## Density of states near the Fermi level and Fermi velocity of crystals of space group Pmm2

For 8 crystals of space group Pmm2, this entry gives density of states near the Fermi level and Fermi velocity as obtained from HSE06 calculations in the unnamed plane-wave code. The geometries used here come from an earlier relaxation with r2SCAN. The mean atomic mass is not a calculated result. It follows from the chemical formula.

```json
[
  {"crystal": "TiNbN2", "mean atomic mass (u)": 42.20, "DOS within 0.2 eV of the Fermi level (states/eV per atom)": 0.440, "mean Fermi velocity (×10⁵ m/s)": 3.52},
  {"crystal": "VWSiC", "mean atomic mass (u)": 68.72, "DOS within 0.2 eV of the Fermi level (states/eV per atom)": 0.346, "mean Fermi velocity (×10⁵ m/s)": 3.82},
  {"crystal": "WMoSiC", "mean atomic mass (u)": 79.97, "DOS within 0.2 eV of the Fermi level (states/eV per atom)": 0.353, "mean Fermi velocity (×10⁵ m/s)": 4.67},
  {"crystal": "CuPtMo2", "mean atomic mass (u)": 112.63, "DOS within 0.2 eV of the Fermi level (states/eV per atom)": 0.429, "mean Fermi velocity (×10⁵ m/s)": 4.71},
  {"crystal": "PtRhMo2", "mean atomic mass (u)": 122.47, "DOS within 0.2 eV of the Fermi level (states/eV per atom)": 0.458, "mean Fermi velocity (×10⁵ m/s)": 6.45},
  {"crystal": "Au3Pd", "mean atomic mass (u)": 174.33, "DOS within 0.2 eV of the Fermi level (states/eV per atom)": 0.291, "mean Fermi velocity (×10⁵ m/s)": 9.16},
  {"crystal": "CuAu3", "mean atomic mass (u)": 163.61, "DOS within 0.2 eV of the Fermi level (states/eV per atom)": 0.238, "mean Fermi velocity (×10⁵ m/s)": 12.04},
  {"crystal": "InAu3", "mean atomic mass (u)": 176.43, "DOS within 0.2 eV of the Fermi level (states/eV per atom)": 0.237, "mean Fermi velocity (×10⁵ m/s)": 13.49}
]
```

In most cases, a crystal whose Fermi velocity is higher has a lower density of states near the Fermi level. Compared with VWSiC, PtRhMo2 has a higher Fermi velocity, 6.45 ×10⁵ m/s against 3.82 ×10⁵ m/s. Even so, its density of states near the Fermi level of 0.458 states/eV per atom is higher than that of VWSiC, 0.346 states/eV per atom. Among the 3 crystals that contain gold, the density of states near the Fermi level averages 0.255 states/eV per atom. The remaining crystals average 0.405 states/eV per atom. In this set the density of states near the Fermi level is highest for PtRhMo2 (0.458 states/eV per atom) and lowest for InAu3 (0.237 states/eV per atom).